### Effective electron mass and minimum direct gap of single layers

This table covers 13 single layers. Its columns give the effective electron mass and minimum direct gap. The numbers come from PBE calculations run in GPAW 26.7.0. Keep in mind how the structures were prepared. They were relaxed earlier with PBEsol.

| crystal | electron mass (mₑ) | minimum direct gap (eV) |
|---|---|---|
| LiBiCl4 | 0.535 | 3.2 |
| As2S3 | 0.903 | 2.2 |
| PtSnS4 | 0.539 | 1.8 |
| Mo3Se2S4 | 0.520 | 1.7 |
| ScSbSe3 | 0.207 | 1.5 |
| Ga3P3H2 | 0.138 | 1.4 |
| Ga3H2N3 | 0.506 | 1.4 |
| Bi2Te2S | 0.118 | 1.4 |
| HgSbSeS2 | 0.331 | 1.1 |
| Bi2Sb2Te5Se | 0.098 | 1.1 |
| Sb2Te2S | 0.124 | 0.9 |
| Ga3As3H2 | 0.097 | 0.8 |
| Ge5SnTe3Se3 | 0.112 | 0.8 |

Now split the table into two groups. 4 crystals contain tellurium. Their mean minimum direct gap is 1.1 eV. The remaining crystals have a mean minimum direct gap of 1.7 eV. There is a tendency in the table. Crystals with a larger minimum direct gap generally show a larger effective electron mass. It holds for most crystals, but not necessarily for all.

Take Bi2Te2S and HgSbSeS2 as a counterexample. Their minimum direct gap values are 1.4 eV and 1.1 eV. Their effective electron mass values are 0.118 mₑ and 0.331 mₑ. So Bi2Te2S has the larger minimum direct gap, but its effective electron mass is smaller. ScSbSe3 and Ga3H2N3 give a further exception. Look first at the minimum direct gap. ScSbSe3 has 1.5 eV, and Ga3H2N3 has 1.4 eV. Now look at the effective electron mass. ScSbSe3 has 0.207 mₑ, and Ga3H2N3 has 0.506 mₑ. So the effective electron mass of ScSbSe3 is smaller, even though its minimum direct gap is larger.